Calculated distance to the site's neighbours and substitution energy for point defects in crystals that contain aluminium

Below are distance to the site's neighbours and substitution energy of 13 point defects in crystals that contain aluminium. We calculated them with UPET at the PET-OMat-S level.

```
crystal    crystal structure                      defect  mean distance to neighbours (Å)  substitution energy (eV)
AlGa3O6                   R3  Si-doped, cell of 40 atoms                            1.839                     2.125
Al2GaN3               P6_3mc  Ge-doped, cell of 48 atoms                            1.909                     3.133
GaAlN2                  P3m1   C-doped, cell of 48 atoms                            1.942                     3.556
GaAlP2                   R3m   C-doped, cell of 28 atoms                            2.035                     2.443
ScAl3C3             P6_3/mmc  Sn-doped, cell of 42 atoms                            2.190                     2.592
Sc2AlInO6                 R3  Pb-doped, cell of 40 atoms                            2.268                     6.282
GaAlAs2                 P3m1  Si-doped, cell of 36 atoms                            2.425                     1.418
AlAs                wurtzite  Ge-doped, cell of 48 atoms                            2.501                     1.356
AlPt                   P2_13  Fe-doped, cell of 32 atoms                            2.571                     1.776
Al2Ru                   Fddd  Zn-doped, cell of 24 atoms                            2.663                     0.699
Al2Fe                 I4/mmm  Zn-doped, cell of 27 atoms                            2.740                     0.697
Al5Cu2                   P-1  Sn-doped, cell of 35 atoms                            2.855                     1.160
KAlF4                  I-4m2  Cs-doped, cell of 48 atoms                            3.041                    −0.002
```

Where the distance to the site's neighbours is larger, the substitution energy is usually lower. An example against the trend: Pb-doped Sc2AlInO6 has a distance to the site's neighbours of 2.268 Å, Si-doped AlGa3O6 one of 1.839 Å. The substitution energy of Pb-doped Sc2AlInO6 is 6.282 eV, which is higher than 2.125 eV for Si-doped AlGa3O6. The substitution energy ranges from −0.002 eV for Cs-doped KAlF4 to 6.282 eV for Pb-doped Sc2AlInO6.

We treat the defects as neutral. Defect energies refer to exchange of atoms with the pure elements.